Listed below are 13 crystals of space group P3m1 that contain selenium with their mean nearest-neighbour distance, formation energy and density, as obtained from PBE+D3(BJ) calculations in VASP. The mean atomic mass derives from the composition alone and was not part of the calculations.

```
crystal      mean nearest-neighbour distance (Å)  mean atomic mass (u)  formation energy (eV/atom)  density (g/cm³)
Bi4Sb2Te5Se                               3.0529                149.70                       −0.20              7.8
Sb2TeSe                                   2.9336                112.52                       −0.16              6.5
ZrHfTe3Se                                 2.8109                121.91                       −0.97              7.4
Hf4Te2Se5S                                2.6770                116.34                       −1.24              7.8
In2Se2S                                   2.6650                 83.93                       −0.53              5.7
ReWTe3Se                                  2.6549                138.64                       −0.02             10.1
NbMo3Te4Se4                               2.6258                100.59                       −0.49              7.5
GaIn3Se4                                  2.6161                 91.26                       −0.48              5.4
Ir2TeSe3                                  2.5440                124.83                        0.05              9.8
W3SnSe5S3                                 2.5222                 96.77                       −0.48              8.0
V2Sn3Se2S8                                2.5171                 58.16                       −0.56              4.7
ZrPt3Se2S6                                2.4603                 85.56                       −0.73              7.4
NbMo3Se2S6                                2.4370                 60.92                       −0.96              5.6
```

Crystals with a higher mean atomic mass tend to have a larger mean nearest-neighbour distance. The tendency does not hold in every case. Compare ReWTe3Se and Sb2TeSe: the former has the higher mean atomic mass (138.64 u against 112.52 u), but its mean nearest-neighbour distance is smaller (2.6549 Å against 2.9336 Å). NbMo3Se2S6 has the smallest mean nearest-neighbour distance in the table, at 2.4370 Å. The largest mean nearest-neighbour distance, 3.0529 Å, is found for Bi4Sb2Te5Se.